### Hafnium-doped crystals, calculated maximum gap near the Fermi level, maximum atomic spin moment and substitution energy

This table holds calculated values of the maximum gap near the Fermi level, maximum atomic spin moment and substitution energy for 7 hafnium-doped crystals. All calculations used PBEsol and were run in the unnamed code.

```
crystal    crystal structure                      defect  max. gap near the Fermi level (eV)  max. spin moment of an atom (μB)  substitution energy (eV)
Ta3VO10                 Amm2  Hf-doped, cell of 42 atoms                                 1.8                             0.196                       0.6
Ba3Nb2O8                R-3m  Hf-doped, cell of 26 atoms                                 4.3                             0.206                       2.0
Sr3V2O8                 R-3m  Hf-doped, cell of 26 atoms                                 3.3                             0.225                       2.1
LaLuF6                  P2/m  Hf-doped, cell of 32 atoms                                 6.5                             0.303                       3.7
Ba3V2O8                 R-3m  Hf-doped, cell of 26 atoms                                 3.3                             0.333                       2.0
LaVO4                 P2_1/c  Hf-doped, cell of 24 atoms                                 3.1                             0.351                       1.2
LiLa2FeO6                R-3  Hf-doped, cell of 40 atoms                                 0.8                             2.084                       0.3
```

Hf-doped LaLuF6 has the largest maximum gap near the Fermi level in the table, 6.5 eV, and Hf-doped LiLa2FeO6 the smallest, 0.8 eV. The substitution energy and the maximum gap near the Fermi level broadly follow each other in this table: where one is higher, the other is mostly larger. An example that does not fit is Hf-doped Sr3V2O8, whose substitution energy (2.1 eV) is higher than that of Hf-doped Ba3Nb2O8 (2.0 eV), although its maximum gap near the Fermi level (3.3 eV) is smaller than that of Hf-doped Ba3Nb2O8 (4.3 eV).